The table below gives the formation energy, density and lattice parameter a of 6 crystals of space group Fdd2 that contain sulfur, as calculated with PBE in VASP 6.6.1. The mean atomic mass is listed for reference. It follows from the formula and is not a result of the calculations.

```
crystal  formation energy (eV/atom)  density (g/cm³)  mean atomic mass (u)   a (Å)
TiS6N2                        0.043              1.6                 29.80   9.609
GeS2                         -0.332              2.6                 45.58  11.120
In2TeS                       -0.374              5.2                 97.32  10.599
TiBi2S6                      -0.400              3.4                 73.13   7.332
TiP2S6                       -0.601              2.0                 33.58   8.211
NaBiS2                       -0.729              5.0                 74.02   8.131
```

Of all crystals listed, GeS2 has the largest lattice parameter a, at 11.120 Å, and TiBi2S6 the smallest, at 7.332 Å. Where the formation energy is higher, the lattice parameter a is mostly larger too. This does not hold for TiS6N2 and GeS2. The formation energy of TiS6N2 is higher (0.043 eV/atom against -0.332 eV/atom), but its lattice parameter a is smaller, at 9.609 Å against 11.120 Å. Averaged over the 3 crystals that contain titanium, the lattice parameter a comes to 8.384 Å. The other crystals give a mean of 9.950 Å.